Calculated densities of states near the Fermi level of crystals of space group P-3m1

The table lists the densities of states near the Fermi level of 10 crystals of space group P-3m1, calculated with PBEsol in FLEUR. Before these calculations, the structures were relaxed with LDA. The column of mean atomic mass is derived from the formula and is not a result of the calculations.

| crystal | DOS within 0.2 eV of the Fermi level (states/eV per atom) | mean atomic mass (u) |
|---|---|---|
| Pd3Ir | 1.6 | 127.9 |
| Ru3WN4 | 1.0 | 67.9 |
| Hf4Nb | 0.9 | 161.4 |
| TaCrWC | 0.8 | 107.2 |
| Ti3WN4 | 0.4 | 47.9 |
| InAuSn2 | 0.4 | 137.3 |
| CuPtSn2 | 0.3 | 124.0 |
| AuPdSn2 | 0.3 | 135.2 |
| TiMoN2 | 0.3 | 43.0 |
| CaZn2Sb2 | 0.0 | 82.9 |

The highest density of states near the Fermi level belongs to Pd3Ir (1.6 states/eV per atom), the lowest density of states near the Fermi level to CaZn2Sb2 (0.0 states/eV per atom). No clear connection between the mean atomic mass and the density of states near the Fermi level can be seen here.